Each of the 11 crystals of space group Fm-3m in this table comes with its minimum direct gap, lattice parameter a and density, as calculated with rSCAN in VASP.

```
crystal    minimum direct gap (eV)   a (Å)  density (g/cm³)
Rb2TaNbO6                    2.048   8.102              6.8
Ba2TiSnO6                    3.398   8.118              6.7
Ba2NaIO6                     3.274   8.316              6.0
Ba2NaBrO6                    1.422   8.171              5.8
Sr2TiSnO6                    3.519   7.968              5.7
Ba2NaClO6                    1.428   8.026              5.5
Rb2InAgF6                    2.208   8.897              4.8
Cs2SnI6                      0.418  11.841              4.6
CsTlCl3                      1.807  11.153              4.2
Cs2NaYBr6                    4.702  11.313              3.9
NaTlCl3                      1.682  11.042              3.3
```

Sorting the crystals by lattice parameter a does not bring any clear order to their minimum direct gaps.